# Computed lattice parameter a and elastic constant C33 of crystals of space group P3m1 that contain carbon

Below you will find lattice parameter a and elastic constant C33 of 8 crystals of space group P3m1 that contain carbon. The numbers come from MACE-MPA-0 calculations run in MACE.

<table>
<tr><th>crystal</th><th>a (Å)</th><th>C33 (GPa)</th></tr>
<tr><td>SiSnC4</td><td>2.795</td><td>369.63</td></tr>
<tr><td>TaSi4C5</td><td>3.131</td><td>442.59</td></tr>
<tr><td>PtSi5SnC5</td><td>3.187</td><td>393.37</td></tr>
<tr><td>HfTaNbC3</td><td>3.201</td><td>590.86</td></tr>
<tr><td>TiTa2SiC4</td><td>3.314</td><td>265.77</td></tr>
<tr><td>PtSnPbC</td><td>3.701</td><td>155.36</td></tr>
<tr><td>CdSiTeC</td><td>3.890</td><td>113.24</td></tr>
<tr><td>Ge11C</td><td>3.938</td><td>128.93</td></tr>
</table>

Sorting by lattice parameter a mostly sorts by elastic constant C33 in reverse: crystals with a larger lattice parameter a generally show a lower elastic constant C33. Compare HfTaNbC3 with SiSnC4: HfTaNbC3 has the larger lattice parameter a, 3.201 Å against 2.795 Å, and still its elastic constant C33 is higher, 590.86 GPa against 369.63 GPa. For lattice parameter a, the range runs from 2.795 Å for SiSnC4 up to 3.938 Å for Ge11C.